**A computational survey of longitudinal speed of sound, transverse speed of sound and density of states near the Fermi level in crystals that contain titanium**

Here I report calculated longitudinal speed of sound, transverse speed of sound and density of states near the Fermi level for 7 crystals that contain titanium. All values come from PBEsol calculations carried out in the unnamed plane-wave code.

| crystal | longitudinal speed of sound (km/s) | transverse speed of sound (km/s) | DOS within 0.2 eV of the Fermi level (states/eV per atom) |
|---|---|---|---|
| Ti2NbCN2 (P3m1) | 9.386 | 5.6 | 0.38 |
| Zr2TiTaN4 (P4/mmm) | 7.650 | 4.4 | 0.38 |
| TiV2MoN4 (P3m1) | 9.701 | 5.8 | 0.50 |
| HfTi2VN4 (Pmm2) | 7.784 | 4.3 | 0.53 |
| Ti2AlW (P4/mmm) | 5.671 | 3.1 | 0.60 |
| TiTaAl2 (Pmmm) | 5.702 | 3.1 | 0.63 |
| ZrTiGe (P-62m) | 6.176 | 3.6 | 0.63 |

- Averaged over the 4 crystals that contain nitrogen, the density of states near the Fermi level is 0.45 states/eV per atom. The remaining crystals average 0.62 states/eV per atom.
- I observe a tendency for the transverse speed of sound to decrease as the density of states near the Fermi level increases, with some exceptions.
- An exception is found for TiV2MoN4 and Zr2TiTaN4: the density of states near the Fermi level of TiV2MoN4 is higher (0.50 states/eV per atom against 0.38 states/eV per atom), yet its transverse speed of sound is higher (5.8 km/s against 4.4 km/s).